Band gaps of selected crystals of space group R3m

The table lists the band gaps of 7 crystals of space group R3m, calculated with RPBE in GPAW. The geometries used here come from relaxations with PBE. The mean atomic mass needs no calculation beyond the formula itself.

```
crystal,mean atomic mass (u),band gap (eV)
Si3C,24.1,0.00
Li2V3MnO8,25.0,0.29
CrMoCN,43.5,0.00
VAu3Se3S,113.9,0.50
Cd2BiCl,117.3,0.00
NbAu3Se3S,119.1,0.56
TaAu3Se3S,130.1,0.51
```

Crystals with a larger band gap mostly have a higher mean atomic mass as well. The tendency does not hold for Li2V3MnO8 and Cd2BiCl. Although Li2V3MnO8 has the larger band gap of the two (0.29 eV, 0.00 eV), its mean atomic mass of 25.0 u is lower than the 117.3 u of Cd2BiCl. No monotonic trend in the band gap appears down the group in VAu3Se3S 0.50 eV, NbAu3Se3S 0.56 eV, TaAu3Se3S 0.51 eV. For the 3 crystals that contain sulfur, the mean band gap is 0.52 eV. The remaining crystals give 0.07 eV.

Calculated band gaps from RPBE are, as a rule, smaller than measured gaps.